Calculated densities of states near the Fermi level of crystals that contain carbon

Below are the densities of states near the Fermi level of 10 crystals that contain carbon. The values come from PBE+D3(BJ) calculations done in CP2K, not from measurement. We did not relax the structures with the same method: that step was done with PBE. The mean atomic mass is not a result of the calculations. It follows directly from the formula.

```
crystal          DOS within 0.2 eV of the Fermi level (states/eV per atom)  mean atomic mass (u)
Ge3C (P-6m2)                                                          0.24                  57.5
Si2Ge5C3 (R3m)                                                        0.17                  45.5
Si2GeC (P3m1)                                                         0.21                  35.2
Si3GeC2 (I-4m2)                                                       0.19                  30.2
Ga2CO (P3m1)                                                          0.13                  41.9
Na6SeC (P-6m2)                                                        0.22                  28.6
Cu3SeC (Pmmm)                                                         0.73                  56.3
Si3C (P3m1)                                                           0.20                  24.1
Na6CO (P-6m2)                                                         0.31                  20.7
Na6CS (P-6m2)                                                         0.22                  22.8
```

Of all entries, Cu3SeC has the highest density of states near the Fermi level (0.73 states/eV per atom), while Ga2CO has the lowest (0.13 states/eV per atom). The mean atomic mass does not follow the density of states near the Fermi level in any clear way in this set.